# Calculated mean nearest-neighbour distance, density and band gap for crystals of space group C222

The mean nearest-neighbour distance, density and band gap of 13 crystals of space group C222 were calculated with LDA in CP2K 2026.2 and are gathered in the table that follows. The column of mean atomic masses is derived from the formulas and is independent of the calculations.

\begin{tabular}{lrrrr}
\hline
crystal & mean nearest-neighbour distance (Å) & density (g/cm³) & mean atomic mass (u) & band gap (eV) \\
\hline
Y2Sc5GaN8 & 2.22 & 5.2 & 37 & 0.17 \\
Ti2GeO6 & 1.75 & 2.7 & 29 & 3.74 \\
Al5InP6 & 2.36 & 2.9 & 36 & 1.50 \\
ZrTi3Si8 & 2.52 & 4.5 & 38 & 0.00 \\
Ga6AsP5 & 2.35 & 4.5 & 54 & 1.37 \\
Al5InAs6 & 2.45 & 4.2 & 58 & 1.49 \\
Si2SnO6 & 1.64 & 3.2 & 30 & 3.61 \\
Y2Sc5AlN8 & 2.21 & 4.9 & 34 & 0.00 \\
In6AsP5 & 2.54 & 5.0 & 77 & 0.35 \\
TiMo2Si6 & 2.49 & 5.7 & 45 & 0.00 \\
Y2Sc5InN8 & 2.22 & 5.5 & 39 & 0.32 \\
GaInSb2 & 2.86 & 7.3 & 107 & 0.00 \\
SiSn & 2.65 & 5.9 & 73 & 0.00 \\
\hline
\end{tabular}

As a rule, though with exceptions, a crystal whose band gap is larger has a lower density. Compare Y2Sc5InN8 with ZrTi3Si8. The former has the larger band gap, 0.32 eV against 0.00 eV, but its density is higher, 5.5 g/cm³ against 4.5 g/cm³. Y2Sc5GaN8 is also an exception when set beside Y2Sc5AlN8, because its band gap of 0.17 eV is larger than the 0.00 eV of Y2Sc5AlN8 while its density of 5.2 g/cm³ is higher than the 4.9 g/cm³ of Y2Sc5AlN8. Replacing one element by the next one down its group raises the band gap at every step: Y2Sc5AlN8 0.00 eV, Y2Sc5GaN8 0.17 eV, Y2Sc5InN8 0.32 eV.